We calculate the band gap and mean nearest-neighbour distance of 10 crystals of space group R3m. We use PW91 and run the calculations in VASP. The table below shows the results. Mean atomic mass is a property of the formula. It is not an output of the calculations.

| crystal | mean atomic mass (u) | band gap (eV) | mean nearest-neighbour distance (Å) |
|---|---|---|---|
| BaTiO3 | 46.64 | 2.52 | 2.06 |
| Li2Cu | 25.81 | 0.00 | 2.66 |
| Al3In2Bi5 | 135.55 | 0.00 | 2.83 |
| ZnCdSeS | 72.21 | 1.03 | 2.44 |
| AlBiO3 | 56.79 | 2.49 | 1.96 |
| Li2Au | 70.28 | 0.00 | 2.68 |
| NbVBC | 41.67 | 0.00 | 2.17 |
| Li2Ag | 40.58 | 0.00 | 2.78 |
| MgCdSeS | 61.94 | 1.60 | 2.52 |
| MnZnSe2 | 69.56 | 0.21 | 2.50 |

The 3 crystals that contain lithium have a mean band gap of 0.00 eV. The others have a mean of 1.12 eV. Crystals with a larger band gap mostly have a smaller mean nearest-neighbour distance. An exception is MgCdSeS against NbVBC. Its band gap is larger (1.60 eV against 0.00 eV), yet its mean nearest-neighbour distance is larger (2.52 Å against 2.17 Å).